We calculated the mean nearest-neighbour distance, longitudinal speed of sound, elastic constant C44 and elastic constant C11 for 7 crystals of two elements and collected the results in the table below. The method was PET-MAD-S 1.6, and the program was UPET.

| crystal | structure | mean nearest-neighbour distance (Å) | longitudinal speed of sound (km/s) | C44 (GPa) | C11 (GPa) |
|---|---|---|---|---|---|
| YIn3 | Cu3Au type | 3.26 | 3.486 | 31.6 | 81.3 |
| Sc3Ru2 | P6_3/m | 2.65 | 5.007 | 28.4 | 126.9 |
| Ge9C | R3m | 2.31 | 5.014 | 41.8 | 134.4 |
| Hf2Zn | I4/mmm | 2.88 | 3.694 | 86.7 | 156.8 |
| W2Mo5 | R-3m | 2.73 | 5.103 | 100.9 | 328.1 |
| AlRh7 | Fm-3m | 2.68 | 6.042 | 167.7 | 365.2 |
| WN | WC type | 2.19 | 5.712 | 91.5 | 556.0 |

The elastic constant C44 was highest for AlRh7 at 167.7 GPa and lowest for Sc3Ru2 at 28.4 GPa. When we sorted the crystals by elastic constant C11, the elastic constant C44 mostly rose along with it: where the elastic constant C11 was higher, the elastic constant C44 was usually higher too. Not all crystals followed this. Compared with YIn3, Sc3Ru2 had a higher elastic constant C11, 126.9 GPa against 81.3 GPa, and still a lower elastic constant C44, 28.4 GPa against 31.6 GPa.